Here we report calculated density of states near the Fermi level and outward shift of the neighbours for 12 point defects in crystals that contain thorium. All values come from r2SCAN calculations run in the unnamed code.

| crystal | crystal structure | defect | DOS within 0.4 eV of the Fermi level (states/eV per atom) | mean outward shift of neighbours (Å) |
|---|---|---|---|---|
| ThRu2B2 | Fddd | B vacancy, cell of 29 atoms | 0.4 | -0.160 |
| Th2AlH4 | I4/mcm | Al vacancy, cell of 41 atoms | 0.3 | -0.021 |
| ThLuAl6 | P-6m2 | Lu-on-Al antisite (12-fold site), cell of 24 atoms | 0.4 | 0.030 |
| ThAlRh | P-62m | Rh vacancy (next to 6 Al and 3 Th), cell of 26 atoms | 0.7 | -0.001 |
| ThPt2Si2 | P4/nmm | Th-on-Pt antisite (4-fold site), cell of 30 atoms | 0.3 | 0.303 |
| ThAl3 | P6_3/mmc | Th-on-Al antisite, cell of 24 atoms | 0.5 | 0.066 |
| ThSi | P6_3/mmc | Si vacancy, cell of 31 atoms | 0.4 | -0.037 |
| ThB6 | Pm-3m | B vacancy, cell of 27 atoms | 0.2 | -0.055 |
| ThGaRh | P-62m | Th-on-Rh antisite (next to 6 Ga and 3 Th), cell of 27 atoms | 0.6 | 0.213 |
| ThAu2 | P6/mmm | Au-on-Th antisite, cell of 36 atoms | 0.6 | -0.020 |
| ThZn4 | I4/mmm | Zn vacancy (5-fold site), −1.5% biaxial strain in the (001) plane, cell of 24 atoms | 0.6 | -0.151 |
| ThCoSi3 | I4mm | Co vacancy, cell of 24 atoms | 0.4 | -0.015 |

The outward shift of the neighbours and the density of states near the Fermi level vary largely independently of each other across the table. Of all the entries, the Th-on-Pt antisite in ThPt2Si2 reaches the largest outward shift of the neighbours (0.303 Å), while the B vacancy in ThRu2B2 has the smallest outward shift of the neighbours (-0.160 Å).